The table lists the surface energy relative to the bulk and H2, ionisation energy, minimum direct gap and electron affinity of 9 films with (11-20) faces that contain tin, all calculated with PBEsol in VASP.

```
crystal,crystal structure,film,surface energy against bulk and H2 (J/m²),ionisation energy (eV),minimum direct gap (eV),electron affinity (eV)
Si2GeSn(11-20),P3m1,"4.1 Å, H-capped",0.2,5.5,2.9,3.026
Si2Sn(11-20),P3m1,"4.1 Å, H-capped",0.2,5.0,2.0,3.050
GeSn(11-20),wurtzite,"6.5 Å, H-capped",0.4,4.9,1.7,3.252
SiGe2Sn(11-20),R3m,"8.2 Å, H-capped",0.2,4.5,1.1,3.531
Si2Ge3Sn(11-20),P3m1,"4.1 Å, H-capped",0.2,5.0,2.0,3.047
SiGeSn(11-20),P3m1,"8.3 Å, H-capped",0.3,4.5,1.1,3.544
SiGe3Sn2(11-20),P3m1,"6.3 Å, H-capped",0.3,4.7,1.4,3.506
Si3Ge2Sn(11-20),P3m1,"8.0 Å, H-capped",0.2,4.6,1.1,3.511
SiGe4Sn(11-20),P3m1,"8.2 Å, H-capped",0.3,4.5,1.1,3.573
```

Where the electron affinity is larger, the ionisation energy tends to be lower.